Minimum direct gap and mean nearest-neighbour distance for a set of single layers that contain arsenic

This table contains 8 single layers that contain arsenic and their minimum direct gap and mean nearest-neighbour distance, each calculated with LDA in GPAW.

| crystal | minimum direct gap (eV) | mean nearest-neighbour distance (Å) |
|---|---|---|
| AlAs | 2.298 | 2.33 |
| BiAsTeSe2 | 1.188 | 2.80 |
| SiPbSbAs | 1.010 | 2.49 |
| SbAsTe2Se | 0.657 | 2.81 |
| BAs | 0.723 | 1.93 |
| ZrHfAs2I2 | 0.880 | 2.76 |
| BiAsTe2S | 1.113 | 2.79 |
| SbAsTeSe2 | 0.849 | 2.74 |

Of the crystals listed, AlAs has the largest minimum direct gap (2.298 eV) and SbAsTe2Se the smallest minimum direct gap (0.657 eV). Within this set, the mean nearest-neighbour distance does not follow the minimum direct gap in any clear way.